We collect here the maximum atomic spin moment and outward shift of the neighbours of 11 point defects in crystals that contain iron. Each value was computed with PBEsol using the unnamed code.

| crystal | crystal structure | defect | max. spin moment of an atom (μB) | mean outward shift of neighbours (Å) |
|---|---|---|---|---|
| ThFe2Si2 | I4/mmm | Si vacancy, cell of 24 atoms | 1.089 | -0.216 |
| FeSbO4 | Cmmm | O vacancy (next to 2 Fe and 1 Sb), cell of 23 atoms | 3.672 | -0.140 |
| LiLa2FeO6 | R-3 | Fe-on-La antisite, cell of 40 atoms | 3.828 | -0.099 |
| Fe4Co3Pd | Im-3m | Fe vacancy, cell of 31 atoms | 2.811 | -0.062 |
| AlFe3 | Cu3Au type | Al vacancy, cell of 31 atoms | 2.347 | -0.048 |
| Fe7Pt | Im-3m | Fe vacancy (next to 6 Fe and 2 Pt), cell of 31 atoms | 2.668 | -0.046 |
| Cr2FeS4 | spinel | Fe-on-Cr antisite, cell of 28 atoms | 2.622 | -0.007 |
| Fe6PdPt | P4/mmm | Pt-on-Pd antisite, cell of 32 atoms | 2.653 | 0.001 |
| Ba3FeBi2O9 | P-3m1 | O vacancy (next to 1 Fe), cell of 29 atoms | 2.498 | 0.003 |
| LuFe2 | cubic Laves | Lu-on-Fe antisite, cell of 24 atoms | 1.662 | 0.113 |
| Cr2FeO4 | spinel | Cr vacancy, cell of 27 atoms | 3.205 | 0.193 |

At 0.193 Å, the outward shift of the neighbours of the Cr vacancy in Cr2FeO4 is the largest in the set. At -0.216 Å, that of the Si vacancy in ThFe2Si2 is the smallest. Knowing the maximum atomic spin moment of a crystal in this table says little about its outward shift of the neighbours.